## Effective electron mass and minimum direct gap of crystals that contain zirconium

Listed are 10 crystals that contain zirconium with their effective electron mass and minimum direct gap, as calculated with PBEsol in VASP 6.6.1. The crystal structures were relaxed beforehand with PBE.

```
crystal     structure  electron mass (mₑ)  minimum direct gap (eV)
BaSr2Zr3O9      P-3m1                0.50                     3.39
LiZr2AlO6        Pmm2                0.54                     2.37
Zr2GeO6            C2                0.70                     4.60
ZrTa2HgO8          Cm                0.78                     1.68
Zr2As3PS12         Pm                0.82                     1.10
ZrHfO4           Pmmn                0.91                     4.13
BaCaZr2O6       I-42m                0.99                     3.61
Y2ZrHgO6       P2_1/c                1.09                     2.37
Zr3GeO8          C222                1.57                     3.56
Zr2TiSiO8         I-4                2.38                     3.34
```

Minimum direct gap and effective electron mass are not clearly related in these crystals. The largest minimum direct gap, 4.60 eV, belongs to Zr2GeO6, the smallest, 1.10 eV, to Zr2As3PS12.

Such calculations leave open whether every one of these crystals can be made, and some are known only on paper.